Fermi velocity, lattice parameter a and density of states near the Fermi level calculated for crystals of the CsCl type

For 11 crystals of the CsCl type, the Fermi velocity, lattice parameter a and density of states near the Fermi level were calculated with mBEEF using VASP, and the results are collected in the table.

| crystal | mean Fermi velocity (×10⁵ m/s) | a (Å) | DOS within 0.2 eV of the Fermi level (states/eV per atom) |
|---|---|---|---|
| AgPt | 3.3 | 3.166 | 1.18 |
| AgRu | 3.8 | 3.111 | 1.44 |
| GaPt | 8.5 | 3.070 | 0.37 |
| PtRu | 4.2 | 3.058 | 1.35 |
| AlPt | 9.8 | 3.038 | 0.32 |
| VRu | 3.3 | 2.979 | 1.55 |
| AlRu | 5.8 | 2.966 | 0.75 |
| CuPt | 3.0 | 2.961 | 1.19 |
| VCr | 5.1 | 2.873 | 0.86 |
| FeCo | 5.9 | 2.834 | 0.40 |
| CoNi | 3.9 | 2.808 | 0.97 |

No clear connection between the lattice parameter a and the density of states near the Fermi level was found in this set. A nearly equal lattice parameter a did not mean a similar density of states near the Fermi level: GaPt (3.070 Å) and PtRu (3.058 Å) gave a density of states near the Fermi level of 0.37 states/eV per atom and 1.35 states/eV per atom, respectively.